### Table of band gap, electron affinity and ionisation energy: sheets that contain sulfur

The table below lists the band gap, electron affinity and ionisation energy of 11 sheets that contain sulfur, all calculated with PBE in VASP.

```json
[
  {"crystal": "Mo3Se4S2", "band gap (eV)": 1.5, "electron affinity (eV)": 4.0, "ionisation energy (eV)": 5.473},
  {"crystal": "ZnAu2SiS4", "band gap (eV)": 1.7, "electron affinity (eV)": 3.6, "ionisation energy (eV)": 5.262},
  {"crystal": "TiW2Se5S", "band gap (eV)": 0.5, "electron affinity (eV)": 5.1, "ionisation energy (eV)": 5.561},
  {"crystal": "TaReS4", "band gap (eV)": 1.2, "electron affinity (eV)": 4.4, "ionisation energy (eV)": 5.631},
  {"crystal": "ZrHfS4", "band gap (eV)": 1.2, "electron affinity (eV)": 5.2, "ionisation energy (eV)": 6.426},
  {"crystal": "AlHS2", "band gap (eV)": 2.0, "electron affinity (eV)": 3.4, "ionisation energy (eV)": 5.438},
  {"crystal": "HfS3", "band gap (eV)": 1.2, "electron affinity (eV)": 4.8, "ionisation energy (eV)": 5.963},
  {"crystal": "CuInS2", "band gap (eV)": 1.1, "electron affinity (eV)": 4.5, "ionisation energy (eV)": 5.664},
  {"crystal": "Bi4Te3S3", "band gap (eV)": 0.5, "electron affinity (eV)": 5.1, "ionisation energy (eV)": 5.563},
  {"crystal": "InBiS3", "band gap (eV)": 1.7, "electron affinity (eV)": 4.7, "ionisation energy (eV)": 6.495},
  {"crystal": "SiGeSn2Se4S4", "band gap (eV)": 0.5, "electron affinity (eV)": 5.6, "ionisation energy (eV)": 6.107}
]
```

The electron affinities and ionisation energies broadly follow each other: where the electron affinity is larger, the ionisation energy is mostly higher too. The trend does not hold for TiW2Se5S and CuInS2. Although the electron affinity of TiW2Se5S is larger (5.1 eV compared with 4.5 eV), its ionisation energy of 5.561 eV is lower than the 5.664 eV of CuInS2. A further exception is Bi4Te3S3 compared with InBiS3: the electron affinity of Bi4Te3S3 is larger (5.1 eV against 4.7 eV), yet its ionisation energy is lower (5.563 eV against 6.495 eV).